Table of distance to the site's neighbours and change in volume per atom for point defects in crystals that contain tungsten

Below are distance to the site's neighbours and change in volume per atom for 10 point defects in crystals that contain tungsten. All numbers come from r2SCAN+D3(BJ) calculations run in VASP.

```
crystal    crystal structure                      defect  mean distance to neighbours (Å)  change in volume (%)
W4TeSe7                   Pm                      25% Bi                           2.9382                10.358
NbWTeSe3                P3m1  Bi-doped, cell of 24 atoms                           2.8092                 4.476
W3MoS8                 P-6m2  Sb-doped, cell of 36 atoms                           2.7721                 1.811
WMoTeS3                 P3m1  In-doped, cell of 24 atoms                           2.5682                 3.412
WMoSe2S2                  Pm                    12.5% Cl                           2.5140                -1.065
ReWMo2Se8               Imm2                     12.5% P                           2.4091                -4.024
WMoSeS3                 P3m1  Re-doped, cell of 24 atoms                           2.3881                 0.082
TaWSe2S2               P-6m2   P-doped, cell of 24 atoms                           2.3876                -0.468
TaWS4                  P-6m2  Cr-doped, cell of 24 atoms                           2.3521                -0.951
W2SeS3                P2_1/m                     16.7% N                           2.0131                -1.751
```

In general, distance to the site's neighbours and change in volume per atom go up together here, with a few departures. ReWMo2Se8 with 12.5% P and Cr-doped TaWS4 go against this: ReWMo2Se8 with 12.5% P has the larger distance to the site's neighbours (2.4091 Å against 2.3521 Å), yet its change in volume per atom is smaller, -4.024 % against -0.951 %. Compare WMoSe2S2 with 12.5% Cl with Re-doped WMoSeS3 as well. The distance to the site's neighbours of WMoSe2S2 with 12.5% Cl is larger (2.5140 Å vs 2.3881 Å), while the change in volume per atom of WMoSe2S2 with 12.5% Cl is smaller (-1.065 % vs 0.082 %). Mean change in volume per atom: 6.082 % for the 3 crystals that contain tellurium, -0.909 % for all others.